**The band gaps of crystals that contain sulfur as calculated**

This table holds calculated band gaps for 10 crystals that contain sulfur. I ran the calculations in GPAW 26.7.0 at the PBE+D3 level. All calculations start from structures that I relaxed earlier with PBE. No calculation was needed for the mean atomic mass, since the formula fixes it.

```
crystal     structure  mean atomic mass (u)  band gap (eV)
MgZnCdS3       Cmc2_1                  49.7          1.912
Zn2SeS         P6_3mc                  60.4          1.377
Sn2TeS3          Ima2                  76.9          0.000
Bi4TeSO4       P4/mmm                 106.0          0.000
MgZnS2         Pmc2_1                  38.5          2.584
SnS2            I-42d                  60.9          1.967
In2Cu2Se3S         C2                  78.2          0.000
AlInCu2S4         I-4                  49.6          0.684
Cs2Zn3SN2      P6/mmm                  65.3          0.281
AlGaS3           C2/m                  38.6          1.410
```

Crystals with a larger band gap mostly have a lower mean atomic mass. The tendency does not hold for SnS2 and AlInCu2S4. The band gap of SnS2 is larger (1.967 eV against 0.684 eV), but its mean atomic mass (60.9 u) is higher than that of AlInCu2S4 (49.6 u). A mean band gap of 1.538 eV is found for the 4 crystals that contain zinc, against 0.677 eV for the remaining ones.

Not all of the crystals here are known to be makeable, and calculations of this kind do not decide it. Some exist only on paper.